# Density, mean nearest-neighbour distance and formation energy of crystals of space group Cmmm that contain chlorine

Collected here are 12 crystals of space group Cmmm that contain chlorine together with their density, mean nearest-neighbour distance and formation energy, as calculated in UPET 0.3.1 with PET-OMat-S. The mean atomic mass needs no calculation of the crystal, since it follows from the formula alone.

```
crystal        mean atomic mass (u)  density (g/cm³)  mean nearest-neighbour distance (Å)  formation energy (eV/atom)
K4NaAgCl6                        42            2.362                                 2.90                     -1.7886
Na6ICl5                          37            2.412                                 2.84                     -1.8266
Li2MnCl4                         30            2.462                                 2.55                     -1.6787
Li6ICl5                          29            2.513                                 2.54                     -1.8127
Rb2Ca2BrCl5                      51            2.562                                 2.92                     -2.3546
Li2FeCl4                         30            2.569                                 2.50                     -1.4999
Li2NiCl4                         31            2.683                                 2.46                     -1.4720
Li6IBrCl4                        33            2.738                                 2.52                     -1.7647
Cs3RbCl4                         78            3.608                                 3.57                     -2.0603
Cs2Pb2BrCl5                      94            4.021                                 3.06                     -1.6559
VNCl                             33            4.040                                 2.07                     -0.6649
Cs2CdPbBr3Cl3                    93            4.211                                 3.00                     -1.5269
```

The largest mean nearest-neighbour distance belongs to Cs3RbCl4 (3.57 Å) and the smallest to VNCl (2.07 Å). On the whole, the mean atomic mass is higher where the mean nearest-neighbour distance is larger, although the rule is not strict. Li6ICl5 and VNCl provide a counterexample. The mean nearest-neighbour distance of Li6ICl5 is larger (2.54 Å against 2.07 Å), but the mean atomic mass of Li6ICl5 is lower (29 u against 33 u). The comparison of Li2MnCl4 and Li6IBrCl4 gives one more exception, because Li2MnCl4 has the larger mean nearest-neighbour distance (2.55 Å against 2.52 Å) and still a mean atomic mass that is lower, namely 30 u for Li2MnCl4 compared with 33 u for Li6IBrCl4.